A table of films that contain strontium and their ionisation energy, minimum direct gap and electron affinity

We calculated the ionisation energy, minimum direct gap and electron affinity of 8 films that contain strontium. The method was HSE06, and the program was VASP 6.6.1. The results fill the table below. These calculations start from structures that were already relaxed with PBEsol.

```
crystal            crystal structure                     film  ionisation energy (eV)  minimum direct gap (eV)  electron affinity (eV)
SrTe(110)                          –   9 Å, Sr at the surface                   4.713                      2.6                     2.2
SrCaH4(010)                        –   14 Å, H at the surface                   4.502                      3.5                     1.0
SrCaAl4Si4(11-20)                  –   8 Å, Sr at the surface                   3.644                      1.1                     2.9
Sr2Ca2H7F(010)                     –   14 Å, F at the surface                   4.433                      3.5                     1.0
SrO(110)                   rock salt                    7.2 Å                   4.046                      2.9                     1.2
SrPbF4(001)                        –   8 Å, Sr at the surface                   7.307                      6.1                     1.4
SrCa2O3(001)                       –  14 Å, Sr at the surface                   3.902                      2.8                     1.1
Sr2PbSe3(001)                      –   9 Å, Sr at the surface                   4.482                      1.8                     2.7
```

SrPbF4(001) has the largest minimum direct gap in the table, at 6.1 eV. SrCaAl4Si4(11-20) has the smallest, at 1.1 eV. As a rule, the electron affinity goes down as the minimum direct gap goes up. It is a tendency, not a law. SrPbF4(001) and SrCa2O3(001) go against the trend. The minimum direct gap is 6.1 eV for SrPbF4(001) and 2.8 eV for SrCa2O3(001). But the electron affinity is 1.4 eV for SrPbF4(001) and 1.1 eV for SrCa2O3(001), so it is larger for SrPbF4(001).